For 16 crystals that contain aluminium, the refractive indices at 589 nm with excitons were calculated with HSE06+BSE. The program used was VASP. The table below shows the results. All structures had first been relaxed with r2SCAN. The properties were then calculated with another method. The mean atomic mass follows from the chemical formula alone, so it is not a calculated result.

| crystal | refractive index at 589 nm, with excitons | mean atomic mass (u) |
|---|---|---|
| AlGaIn2O6 (P-6m2) | 2.038 | 42 |
| Al2O3 (Cmcm) | 1.866 | 20 |
| La2AlInO6 (R-3) | 2.144 | 52 |
| LiAlTe2 (I-42d) | 2.783 | 72 |
| NaAlO2 (P4_12_12) | 1.696 | 20 |
| Al2GaN3 (P4/nmm) | 2.349 | 28 |
| AlN (NiAs type) | 2.421 | 20 |
| AlInO3 (R32) | 1.993 | 38 |
| AlN (R3m) | 2.174 | 20 |
| Sc2AlGaN4 (P3m1) | 2.507 | 30 |
| AlN (rock salt) | 2.367 | 20 |
| Al6AsN5 (P31m) | 2.501 | 26 |
| LaAlO3 (R-3c) | 2.152 | 43 |
| AlGa3O6 (R3) | 1.984 | 33 |
| Y2AlGaN4 (P3m1) | 2.667 | 41 |
| NaAlS2 (I-42d) | 2.179 | 29 |

In this table, the refractive index at 589 nm with excitons and the mean atomic mass show no clear relation. The 7 crystals that contain oxygen have a mean refractive index at 589 nm with excitons of 1.982. The mean for the other crystals is 2.439. Compare La2AlInO6 and NaAlS2. Their refractive indices at 589 nm with excitons are close, 2.144 against 2.179. Their mean atomic masses are not: 52 u against 29 u.